Using VASP with PBEsol, I obtained the maximum gap near the Fermi level and maximum atomic spin moment of 9 point defects in crystals that contain strontium, listed in the table below.

| crystal | crystal structure | defect | max. gap near the Fermi level (eV) | max. spin moment of an atom (μB) |
|---|---|---|---|---|
| SrAu2O4 | I4_1/a | Rb-doped, cell of 28 atoms | 1.38 | 0.06 |
| BaSr3F8 | Pm-3m | Cs-doped, cell of 24 atoms | 6.62 | 0.08 |
| SrAs2O6 | P-31m | Si-doped, cell of 27 atoms | 3.52 | 0.11 |
| Sr2TaInO6 | C2/m | Sr vacancy, cell of 29 atoms | 4.18 | 0.20 |
| Sr5CdO6 | Pmmm | Sr vacancy (site 3 of 3), cell of 23 atoms | 2.16 | 0.22 |
| SrLaGaO4 | I4mm | Pb-doped, cell of 35 atoms | 1.64 | 0.23 |
| SrWO4 | I4_1/a | 12.5% N | 2.89 | 0.47 |
| SrHfO3 | Cmcm | 4.17% N | 2.83 | 0.47 |
| Sr2CaTeO6 | P2_1/c | 8.33% N | 2.12 | 0.52 |

For these crystals, knowing the maximum atomic spin moment says little about the maximum gap near the Fermi level. I obtain the largest maximum gap near the Fermi level for Cs-doped BaSr3F8, with 6.62 eV, and the smallest for Rb-doped SrAu2O4, with 1.38 eV.